Results for crystals with the zinc-blende structure: maximum atomic spin moments

The maximum atomic spin moments of 7 crystals with the zinc-blende structure were obtained from r2SCAN calculations performed with VASP 6.6.1 and are collected in the table. The mean atomic mass is not a result of the calculations but follows directly from the chemical formula.

\begin{tabular}{lrr}
\hline
crystal & max. spin moment of an atom (μB) & mean atomic mass (u) \\
\hline
GdO & 6.989 & 86.6 \\
GdS & 6.887 & 94.7 \\
GdN & 6.778 & 85.6 \\
MnSe & 4.492 & 67.0 \\
MnTe & 4.484 & 91.3 \\
FeSi & 2.536 & 42.0 \\
NiO & 1.604 & 37.3 \\
\hline
\end{tabular}

A tendency is observed for the maximum atomic spin moment to be larger where the mean atomic mass is higher. A departure from this tendency is seen for MnTe and GdN. Although the mean atomic mass of MnTe (91.3 u) is higher than that of GdN (85.6 u), its maximum atomic spin moment is smaller, at 4.484 μB against 6.778 μB.